Crystals that contain cobalt: calculated volume per atom, density and formation energy

For each of the 18 crystals that contain cobalt below, the volume per atom, density and formation energy were calculated with PBEsol, using the unnamed code.

| crystal | structure | volume per atom (Å³) | density (g/cm³) | formation energy (eV/atom) |
|---|---|---|---|---|
| Co3Ni2Cu3 | P2/m | 10.74 | 9.4 | 0.114 |
| CoPtIrRuSi8 | Pmm2 | 14.50 | 7.4 | −0.508 |
| LiSc2Co | Heusler | 15.99 | 4.0 | −0.155 |
| Co2RuMo | P4/mmm | 12.05 | 10.8 | −0.023 |
| MgCo6Si2Ge4 | P-6m2 | 12.29 | 7.5 | −0.394 |
| Co8PdRu | P2/c | 11.21 | 10.1 | 0.124 |
| CoIr3W2 | R-3m | 14.29 | 19.4 | 0.139 |
| Nb6CoRh | Pm-3 | 16.25 | 9.2 | −0.170 |
| CoCu2Ag | P2 | 12.54 | 9.7 | 0.259 |
| Nb2AlCo7Mo3 | R3m | 12.54 | 9.3 | −0.147 |
| Ta3AlCo8 | R3m | 12.00 | 12.0 | −0.274 |
| Al4Co3Ni4 | P3m1 | 11.73 | 6.7 | −0.335 |
| Co3B | Pnma | 9.02 | 8.6 | −0.222 |
| Al2CoCu | Cmme | 12.12 | 6.0 | −0.415 |
| MnFe2Co | P4/mmm | 10.82 | 8.7 | 0.058 |
| Al5Co4Ru | P4/mmm | 11.68 | 6.7 | −0.616 |
| V3Co3Si2GeSn | Pm | 13.83 | 6.9 | −0.318 |
| CoPb2 | I4/mcm | 20.14 | 13.0 | 0.264 |

CoIr3W2 has the highest density in the table, at 19.4 g/cm³, while LiSc2Co has the lowest, at 4.0 g/cm³. Where the density is higher, the formation energy is usually higher too, although the relation is not strict. Compare MgCo6Si2Ge4 and LiSc2Co: the density is higher for MgCo6Si2Ge4 (7.5 g/cm³ as opposed to 4.0 g/cm³), yet the formation energy of MgCo6Si2Ge4 is lower, at −0.394 eV/atom against −0.155 eV/atom.